# Films with (110) faces: surface energy and work function

For each of 16 films with (110) faces, the table gives surface energy and work function. Values are results of PBEsol calculations carried out with VASP.

```
crystal       crystal structure    film  surface energy (J/m²)  work function (eV)
ZnO(110)              rock salt   4.5 Å                    1.8               4.993
W(110)                      bcc  13.5 Å                    3.6               4.926
AlNi(110)             CsCl type  12.2 Å                    1.8               4.850
Zn2NiPt(110)               Pmmm   4.3 Å                    1.5               4.784
FeCoPd(110)                I4mm   9.7 Å                    2.2               4.784
Nb2GaRh(110)               Pmmm  11.6 Å                    2.0               4.747
MnNi(110)             CsCl type  16.3 Å                    2.0               4.687
LaGaSb2(110)             C222_1   8.5 Å                    0.9               4.482
Si5Pb(110)                 C2/m   3.9 Å                    0.8               4.444
Nb3Mo4(110)                C2/m   8.7 Å                    3.1               4.331
TaC(110)              rock salt   9.4 Å                    3.5               4.076
LiGaPd2(110)            Heusler   6.3 Å                    1.2               4.066
Hf3TiC4(110)             P4/mmm   6.8 Å                    1.9               4.063
TiN(110)              rock salt  17.8 Å                    3.0               3.194
NbVN2(110)               Cmc2_1   3.9 Å                    3.0               3.024
CeS(110)              rock salt   9.9 Å                    1.4               2.424
```

In these data the work function is not a useful indicator of the surface energy. ZnO(110) has the largest work function in this set (4.993 eV). The smallest value is that of CeS(110) (2.424 eV).